**Band gap and volume per atom for a set of crystals that contain tellurium**

The following 9 crystals that contain tellurium are listed with their band gap and volume per atom, as calculated with r2SCAN+D4 in the unnamed program.

<table>
<tr><th>crystal</th><th>band gap (eV)</th><th>volume per atom (Å³)</th></tr>
<tr><td>AlGa2Cd3Bi3Te3 (Cm)</td><td>0.00</td><td>33.204</td></tr>
<tr><td>ZnBe3TeSe2S (Cm)</td><td>2.15</td><td>18.896</td></tr>
<tr><td>AlGa2Tl3TeSe5 (Cm)</td><td>0.69</td><td>28.881</td></tr>
<tr><td>In2TeSe (R3m)</td><td>0.61</td><td>32.945</td></tr>
<tr><td>Ga3Tl3TeSe5 (Cm)</td><td>0.53</td><td>28.878</td></tr>
<tr><td>BeTe (zinc blende)</td><td>2.35</td><td>22.356</td></tr>
<tr><td>ZnTe (zinc blende)</td><td>1.85</td><td>28.202</td></tr>
<tr><td>CdHgTeS (R3m)</td><td>0.00</td><td>30.063</td></tr>
<tr><td>Bi3SbTe3Se3 (R3m)</td><td>0.55</td><td>31.567</td></tr>
</table>

As a rule, a larger band gap goes with a smaller volume per atom, though the pattern is not strict. The trend does not hold everywhere. Compared with Ga3Tl3TeSe5, In2TeSe has a larger band gap (0.61 eV against 0.53 eV), but its volume per atom is larger (32.945 Å³ against 28.878 Å³). Of the crystals listed, 3 contain gallium. Their mean band gap is 0.41 eV, while that of the others is 1.25 eV.